This section records the density and formation energy calculated for 9 crystals of space group R3. All values came from PBE calculations carried out in CP2K. Calculations with PBE typically give slightly larger volumes than measurement, and so slightly lower densities.

```
crystal     density (g/cm³)  formation energy (eV/atom)
Ir4Si3Ge              13.90                      -0.401
Ta3V3GaGe             11.17                      -0.151
GaInBi2O6              8.01                      -1.201
MgCdPb2O6              7.72                      -1.234
NbAg2BiO6              7.06                      -1.138
AlIn3O6                6.43                      -1.831
In2GeSnO6              6.35                      -1.339
ScAlIn2O6              5.60                      -2.327
MgZnSiSnO6             5.12                      -1.980
```

Of the crystals in the table, Ta3V3GaGe had the highest formation energy, at -0.151 eV/atom, and ScAlIn2O6 the lowest, at -2.327 eV/atom. Crystals with a higher density tended to have a higher formation energy as well. Compared with Ta3V3GaGe, Ir4Si3Ge had a higher density, 13.90 g/cm³ against 11.17 g/cm³, and yet a lower formation energy, -0.401 eV/atom against -0.151 eV/atom, contrary to the tendency. The 3 crystals that contain germanium had a mean formation energy of -0.630 eV/atom, compared with -1.619 eV/atom for the others.